The table lists band gap, mean nearest-neighbour distance and surface energy for 18 films that contain lithium, all calculated with PBE in GPAW 26.7.0.

| crystal | crystal structure | film | band gap (eV) | mean nearest-neighbour distance (Å) | surface energy (J/m²) |
|---|---|---|---|---|---|
| LiBiI4(110) | Imma | 12.5 Å | 1.933 | 2.92 | 0.09 |
| LiBeAs(100) | P4/nmm | 9.4 Å | 1.071 | 2.38 | 0.59 |
| LiHfGa(11-20) | P-6m2 | 4.4 Å | 0.000 | 2.91 | 1.16 |
| BaLiBi(10-10) | P-62m | 7.3 Å | 0.416 | 3.20 | 0.54 |
| CaLi2Si(110) | P4/mmm | 10.0 Å | 0.000 | 2.72 | 0.39 |
| LiZn(111) | Fd-3m | 3.6 Å | 0.000 | 2.57 | 0.55 |
| LiCuPb(11-20) | P6_3/mmc | 4.7 Å | 0.000 | 2.71 | 0.60 |
| LiInTe2(110) | I-42d | 6.9 Å | 1.661 | 2.74 | 0.29 |
| LiAg2Ge(110) | Heusler | 6.8 Å | 0.000 | 2.75 | 0.70 |
| LiBe2GePb(100) | P4/nmm | 7.9 Å | 0.000 | 2.40 | 0.38 |
| LiGa2Pd(110) | Heusler | 8.8 Å | 0.000 | 2.64 | 0.71 |
| LiGaAsI(11-20) | R3m | 12.4 Å | 1.099 | 2.56 | 0.32 |
| Li3YBi2(10-10) | P-3m1 | 16.1 Å | 0.000 | 2.86 | 0.79 |
| LiGaSe2(11-20) | R3m | 10.1 Å | 1.020 | 2.39 | 0.21 |
| LiGaS2(110) | I-42d | 4.0 Å | 3.114 | 2.36 | 0.30 |
| LiCdAg2(110) | Heusler | 4.7 Å | 0.000 | 2.86 | 0.64 |
| LiCoAs(100) | P4/nmm | 5.6 Å | 0.000 | 2.42 | 1.09 |
| Li2ScBiS4(010) | C2/m | 9.5 Å | 1.194 | 2.49 | 0.62 |

In surface energy, the table spanned 0.09 J/m² (LiBiI4(110)) to 1.16 J/m² (LiHfGa(11-20)). In most pairs of crystals, the one with the larger band gap had the lower surface energy. Li2ScBiS4(010) and LiBe2GePb(100) did not fit the tendency. Li2ScBiS4(010) had the larger band gap, 1.194 eV against 0.000 eV, and still the higher surface energy, 0.62 J/m² against 0.38 J/m².